This table contains calculated values of gap between filled and empty levels and maximum atomic spin moment for 7 point defects in crystals that contain barium. All calculations were done in GPAW using PBEsol. The crystal structures had been relaxed with PBE before these calculations.

| crystal | crystal structure | defect | gap between filled and empty levels (eV) | max. spin moment of an atom (μB) |
|---|---|---|---|---|
| BaClF | P4/nmm | S-doped, cell of 24 atoms | 0.377 | 0.43 |
| BaSeS | Cc | As-doped, cell of 24 atoms | 0.230 | 0.20 |
| Ba2ZrHfO6 | P4/mmm | P-doped, cell of 30 atoms | 0.086 | 0.25 |
| Ba2I2O | Ibam | 25% Se | 0.080 | 0.29 |
| Ba2ZrTiO6 | P4mm | 16.7% N | 0.000 | 0.26 |
| Ba2HfTiO6 | Amm2 | 8.33% N | 0.000 | 0.27 |
| BaTiO3 | P4mm | Ti interstitial, −1% biaxial strain in the (001) plane, cell of 41 atoms | 0.000 | 0.94 |

A clear trend of the gap between filled and empty levels with the maximum atomic spin moment is not found for these crystals. Separating the 3 crystals that contain titanium from the others gives mean gaps between filled and empty levels of 0.000 eV and 0.193 eV, respectively.